# Young's modulus, bulk modulus and minimum optical phonon frequency of crystals that contain oxygen

This table covers 17 crystals that contain oxygen. For each crystal it gives the Young's modulus, bulk modulus and minimum optical phonon frequency. The values come from calculations with MACE-MPA-0 in MACE.

```
crystal	structure	Young's modulus (GPa)	bulk modulus (GPa)	min. optical phonon at Γ (cm⁻¹)
Rb2K2Br2O	I4/mmm	19.3	14.58	43
Pt3PO4F3	R3	39.3	27.17	46
Y4MgP4O	P-43m	82.4	72.51	66
LiNdSO	P4/nmm	109.0	76.57	79
In4AgAu3O8	Imm2	96.3	105.25	41
Sr2LaIrO6	R-3	88.9	115.07	80
Lu2YAlO6	R32	97.0	125.58	-169
MnCdGeO4	Imma	132.5	130.25	74
Ba3ZrNb2O9	P-3m1	186.7	150.45	81
Ba2SrZr3O9	P4/mmm	216.0	151.71	-57
CaRu2PbO6	Imm2	122.5	156.67	63
LuScZr2O7	Imma	206.8	163.90	-189
K2TaVO6	P4/mmm	280.0	175.04	-453
SrCaTi2O6	Fm-3m	264.6	177.88	-162
Sc2TaNbO8	Immm	223.2	179.83	-90
Ti3SbO2	P-3m1	63.8	181.46	77
NaScTa2O6	Fm-3m	167.4	207.15	-270
```

The Young's modulus ranges from 19.3 GPa for Rb2K2Br2O to 280.0 GPa for K2TaVO6. Crystals with a higher Young's modulus mostly have a higher bulk modulus as well. Compare MnCdGeO4 with Ti3SbO2. MnCdGeO4 has a Young's modulus of 132.5 GPa, Ti3SbO2 one of 63.8 GPa. Still, MnCdGeO4 has a lower bulk modulus, with 130.25 GPa against 181.46 GPa. The mean Young's modulus is 223.5 GPa for the 3 crystals that contain tantalum. It is 123.2 GPa for the others. Check the phonon table for negative frequencies. Each one stands for an imaginary frequency. Their presence means that this form of the structure is not stable.